**Table of maximum shift of a host atom and defect formation energy for hydrogen interstitials**

This table lists the maximum shift of a host atom and defect formation energy of 8 hydrogen interstitials, calculated with PBEsol in VASP 6.6.1.

```
crystal	crystal structure	defect	max. shift of a host atom (Å)	defect formation energy (eV)
Co2Ir	CdI2 type	H interstitial, cell of 28 atoms	0.04	-0.29
YIr2	cubic Laves	H interstitial, cell of 25 atoms	0.09	0.26
Si	R-3	H interstitial, cell of 33 atoms	0.50	0.68
MgAgSb	I-4m2	H interstitial, +1.2% biaxial strain in the (001) plane, cell of 25 atoms	0.20	1.17
ZrV2	cubic Laves	H interstitial, cell of 25 atoms	0.08	-0.85
Al2Fe	I4/mmm	H interstitial, cell of 28 atoms	0.21	0.45
Lu2YF9	P-3m1	H interstitial, cell of 37 atoms	1.08	3.84
CdAuSn2	P-3m1	H interstitial, cell of 37 atoms	0.23	0.62
```

There is a general tendency here: the maximum shift of a host atom is mostly larger where the defect formation energy is higher. Not every pair fits. The defect formation energy of the H interstitial in MgAgSb is higher than that of the H interstitial in CdAuSn2 (1.17 eV against 0.62 eV), and still the maximum shift of a host atom of the H interstitial in MgAgSb is smaller (0.20 Å against 0.23 Å). The highest defect formation energy in the table belongs to the H interstitial in Lu2YF9, at 3.84 eV, and the lowest defect formation energy belongs to the H interstitial in ZrV2, at -0.85 eV. The defect energies are for neutral defects, with atoms taken from or given to the pure elements.